The table below covers 11 films that contain magnesium and gives the surface energy, electron affinity and band gap of each. PBE calculations in Quantum ESPRESSO supply every value.

\begin{tabular}{lrrrrr}
\hline
crystal & crystal structure & film & surface energy (J/m²) & electron affinity (eV) & band gap (eV) \\
\hline
MgCd2Te3(11-20) & P3m1 & 9.3 Å & 0.2 & 3.77 & 1.7 \\
MgCdSe2(11-20) & P3m1 & 4.3 Å & 0.3 & 3.59 & 2.6 \\
MgZn3SeS3(11-20) & R3m & 3.9 Å & 0.3 & 3.25 & 3.0 \\
MgSiAs2(010) & Pna2\_1 & 8.4 Å & 0.5 & 4.02 & 1.3 \\
MgSn2O3(010) & P2\_1/m & 6.0 Å & 0.6 & 3.10 & 1.4 \\
Mg2PCl(11-20) & P3m1 & 9.9 Å & 0.6 & 3.54 & 1.5 \\
MgPbO2(100) & P4/nmm & 6.4 Å & 0.6 & 3.37 & 2.1 \\
MgSnO3(0001) & R-3 & 4.8 Å & 0.8 & 2.59 & 3.0 \\
MgBe3O4(010) & Cm & 5.7 Å & 0.8 & 1.95 & 4.1 \\
MgO(10-10) & P6\_3/mmc & 18.3 Å & 1.1 & 2.16 & 3.1 \\
Mg2SiSnN4(100) & I-4 & 4.7 Å & 1.5 & 3.65 & 0.7 \\
\hline
\end{tabular}

The electron affinity ranges from 1.95 eV for MgBe3O4(010) to 4.02 eV for MgSiAs2(010). In most cases, a crystal whose electron affinity is larger has a smaller band gap.

Compare MgCdSe2(11-20) with MgSn2O3(010): MgCdSe2(11-20) has a larger electron affinity (3.59 eV against 3.10 eV), and still its band gap is larger (2.6 eV against 1.4 eV). Averaged over the 5 crystals that contain oxygen, the electron affinity comes to 2.63 eV. The other crystals give a mean of 3.64 eV. MgCdSe2(11-20) and Mg2SiSnN4(100) have nearly the same electron affinity (3.59 eV and 3.65 eV) but clearly different band gaps (2.6 eV and 0.7 eV).